# Change in volume per atom and substitution energy of point defects in crystals that contain nitrogen

Each row is one of 9 point defects in crystals that contain nitrogen. The columns give the change in volume per atom and substitution energy. These are calculated values, obtained with PET-OMAD-S+D3(BJ) in UPET 0.3.1.

| crystal | crystal structure | defect | change in volume (%) | substitution energy (eV) |
|---|---|---|---|---|
| InAlN2 | P3m1 | Si-doped, cell of 36 atoms | -3.16 | -3.446 |
| YN | rock salt | Hf-doped, cell of 32 atoms | -1.83 | -0.659 |
| GaAgBrN | R3m | Si-doped, cell of 28 atoms | -1.49 | -0.793 |
| Y2AlGaN4 | P2/m | Ti-doped, cell of 32 atoms | -0.13 | -3.106 |
| Sc4In3N7 | C2/m | Cd-doped, cell of 28 atoms | 0.37 | 1.339 |
| ZnGaNO | Pca2_1 | Ti-doped, cell of 32 atoms | 0.51 | -1.715 |
| Y3Sc2InN6 | P3m1 | Sr-doped, cell of 36 atoms | 1.22 | 3.001 |
| Al2GaN3 | P3m1 | In-doped, cell of 48 atoms | 1.46 | 1.868 |
| Ga4AsN3 | P-43m | Sn-doped, cell of 32 atoms | 1.89 | 1.012 |

Among these crystals, the change in volume per atom of Sn-doped Ga4AsN3 is largest, at 1.89 %. The change in volume per atom of Si-doped InAlN2 is smallest, at -3.16 %. The table shows a trend. Where the substitution energy is higher, the change in volume per atom is mostly larger. The trend does not hold for Hf-doped YN and Ti-doped Y2AlGaN4. Substitution energy: -0.659 eV for Hf-doped YN, -3.106 eV for Ti-doped Y2AlGaN4. Change in volume per atom: -1.83 % for Hf-doped YN, -0.13 % for Ti-doped Y2AlGaN4. So Hf-doped YN has the higher substitution energy, but its change in volume per atom is smaller. Defect energies refer to neutral defects. Any atom added or removed comes from or goes to its pure element.